Below are 10 crystals of space group I2_12_12_1 with their effective hole mass, band gap and density, calculated with PBEsol using VASP 6.6.1.

| crystal | hole mass (mₑ) | band gap (eV) | density (g/cm³) |
|---|---|---|---|
| AlGaAsN | 1.67 | 1.05 | 4.9 |
| HfSiGeN4 | 1.05 | 2.68 | 7.2 |
| TiSeS | 0.77 | 0.96 | 3.4 |
| NaInTeS | 0.44 | 1.56 | 4.0 |
| AlCuTeS | 0.32 | 0.71 | 4.7 |
| AlAgTeSe | 0.31 | 0.96 | 5.3 |
| MgGeAsP | 0.21 | 1.16 | 3.6 |
| Cd2SeS | 0.20 | 0.70 | 5.3 |
| MgSnAsP | 0.20 | 0.86 | 4.0 |
| GaInAsP | 0.08 | 0.38 | 5.0 |

The band gap and the density show no clear relation in this table. By density, HfSiGeN4 comes out on top with 7.2 g/cm³ and TiSeS at the bottom with 3.4 g/cm³.

With PBEsol, band gaps usually come out smaller than in measurements. A calculation like this says nothing about whether each crystal can be made. A few of them are known only on paper.